Results for crystals that contain selenium: volume per atom, density and minimum direct gap

This table holds calculated volume per atom, density and minimum direct gap for 14 crystals that contain selenium. The calculations used AM05 and were run in SIESTA. The mean atomic mass column is derived from the formulas, not from the calculations.

| crystal | structure | volume per atom (Å³) | mean atomic mass (u) | density (g/cm³) | minimum direct gap (eV) |
|---|---|---|---|---|---|
| MgZnSeS | R3m | 22.9 | 50.2 | 3.6 | 2.111 |
| ZnCdSe2 | P3m1 | 25.9 | 83.9 | 5.4 | 0.857 |
| ZnPb3Te3Se | R3m | 38.6 | 143.6 | 6.2 | 1.028 |
| PbSe | rock salt | 29.4 | 143.1 | 8.1 | 0.416 |
| TlBiSeS | C2/m | 28.4 | 131.1 | 7.7 | 0.343 |
| Cd2SeS | Pmn2_1 | 26.9 | 84.0 | 5.2 | 0.863 |
| CaSeO4 | I4_1/a | 12.6 | 30.5 | 4.0 | 2.812 |
| Ga2Se3 | Imm2 | 25.6 | 75.3 | 4.9 | 0.603 |
| Li2GeSe3 | Imm2 | 24.1 | 53.9 | 3.7 | 0.664 |
| CdSnPb2Se4 | R3m | 27.0 | 120.2 | 7.4 | 0.316 |
| Mg4Te2SeS | C2/m | 22.7 | 57.9 | 4.2 | 0.548 |
| CuAsSe2 | I-42d | 25.1 | 74.1 | 4.9 | 0.502 |
| Na4SeS | P4/mmm | 25.1 | 33.8 | 2.2 | 2.303 |
| Cd4Te3Se | Cm | 32.7 | 113.9 | 5.8 | 0.619 |

In this set, CaSeO4 has the largest minimum direct gap and CdSnPb2Se4 the smallest minimum direct gap, with values of 2.812 eV and 0.316 eV. Crystals with a higher density mostly have a smaller minimum direct gap. ZnPb3Te3Se does not follow this: its density is higher than that of Mg4Te2SeS (6.2 g/cm³ against 4.2 g/cm³), yet its minimum direct gap is larger (1.028 eV against 0.548 eV).